# Density and volume per atom for a set of crystals of space group P3m1 that contain platinum

The following values of the density and volume per atom refer to 7 crystals of space group P3m1 that contain platinum and were obtained from PBE calculations performed with VASP. The column giving the mean atomic mass follows from the formula and therefore carries no computational uncertainty.

```
crystal        density (g/cm³)  mean atomic mass (u)  volume per atom (Å³)
PdPtBiSb                11.721                   158                22.393
InAuPtSn                11.805                   156                22.000
Mg2TlHgPt2Si2            8.967                   112                20.831
AgPt                    15.292                   151                16.449
NiCu2Pt                 12.223                    95                12.936
FeNi2Pt                 12.082                    92                12.655
FeCoNi9Pt               10.140                    70                11.438
```

For most pairs of crystals in the table, the one with the larger volume per atom also has the higher mean atomic mass. The tendency does not hold for Mg2TlHgPt2Si2 and AgPt. With a volume per atom of 20.831 Å³, Mg2TlHgPt2Si2 exceeds AgPt (16.449 Å³) in this respect, but its mean atomic mass of 112 u is lower than that of AgPt, which is 151 u. The volume per atom ranges from 11.438 Å³ for FeCoNi9Pt to 22.393 Å³ for PdPtBiSb. A mean volume per atom of 12.343 Å³ is found for the 3 entries that contain nickel, compared with 20.418 Å³ for the rest of the table.